## Band gaps for a set of crystals that contain oxygen

The table lists the band gaps of 14 crystals that contain oxygen, calculated with rSCAN in GPAW. The structures had been relaxed beforehand with a different method, r2SCAN. The formula alone fixes the mean atomic mass, so it is not a result of the calculations.

| crystal | structure | band gap (eV) | mean atomic mass (u) |
|---|---|---|---|
| SnO2 | C222_1 | 2.779 | 50 |
| HfO2 | fluorite | 4.348 | 70 |
| In2Pb2O5 | Ima2 | 1.622 | 80 |
| BaHf2PbO6 | Pmm2 | 4.044 | 80 |
| ZrO2 | fluorite | 3.859 | 41 |
| CaWO3 | cubic perovskite | 0.000 | 54 |
| Ta3WO8 | Cmmm | 0.000 | 71 |
| CdO | CsCl type | 0.000 | 64 |
| Ta2O5 | Pbam | 3.465 | 63 |
| ScAl2BiO6 | P4/mmm | 2.647 | 40 |
| LuTaO4 | P2/c | 4.559 | 70 |
| Nb3WO8 | Cmmm | 0.000 | 49 |
| TaVO5 | Pmc2_1 | 1.902 | 45 |
| LaTiSO2 | P4/mmm | 0.000 | 50 |

HfO2 and Ta3WO8 nearly match in mean atomic mass (70 u, 71 u). In band gap they clearly do not (4.348 eV, 0.000 eV). The mean atomic mass gives no clear guide to the band gap here. For the 3 crystals that contain tungsten, the mean band gap is 0.000 eV. For the rest it is 2.657 eV.